# Crystals that contain oxygen, mean nearest-neighbour distance, formation energy and band gap

This table lists the mean nearest-neighbour distance, formation energy and band gap of 7 crystals that contain oxygen, which I calculated with LDA in GPAW. The mean atomic mass follows from the chemical formula alone, so it is not a computed result.

```json
[
  {"crystal": "HfTiO4", "structure": "Pc", "mean atomic mass (u)": 48.39, "mean nearest-neighbour distance (Å)": 1.8979, "formation energy (eV/atom)": -3.64, "band gap (eV)": 2.93},
  {"crystal": "La3NbO7", "structure": "Cmcm", "mean atomic mass (u)": 56.51, "mean nearest-neighbour distance (Å)": 2.1298, "formation energy (eV/atom)": -3.65, "band gap (eV)": 2.92},
  {"crystal": "Hf3SnO8", "structure": "P-43m", "mean atomic mass (u)": 65.18, "mean nearest-neighbour distance (Å)": 2.0366, "formation energy (eV/atom)": -3.40, "band gap (eV)": 4.16},
  {"crystal": "Mg2TaAlO6", "structure": "P4/mmm", "mean atomic mass (u)": 35.25, "mean nearest-neighbour distance (Å)": 1.9661, "formation energy (eV/atom)": -2.83, "band gap (eV)": 1.79},
  {"crystal": "TiO2", "structure": "Pbcn", "mean atomic mass (u)": 26.62, "mean nearest-neighbour distance (Å)": 1.8585, "formation energy (eV/atom)": -3.39, "band gap (eV)": 2.66},
  {"crystal": "Mg2HfTiO6", "structure": "R3", "mean atomic mass (u)": 37.10, "mean nearest-neighbour distance (Å)": 1.9528, "formation energy (eV/atom)": -3.40, "band gap (eV)": 3.85},
  {"crystal": "GeO2", "structure": "Pa-3", "mean atomic mass (u)": 34.88, "mean nearest-neighbour distance (Å)": 1.9114, "formation energy (eV/atom)": -1.85, "band gap (eV)": 1.33}
]
```

Crystals with a higher mean atomic mass mostly have a larger mean nearest-neighbour distance as well. Compare HfTiO4 with Mg2TaAlO6. With 48.39 u against 35.25 u, HfTiO4 has a higher mean atomic mass, yet its mean nearest-neighbour distance of 1.8979 Å is smaller than the 1.9661 Å of Mg2TaAlO6. The mean nearest-neighbour distance ranges from 1.8585 Å for TiO2 up to 2.1298 Å for La3NbO7.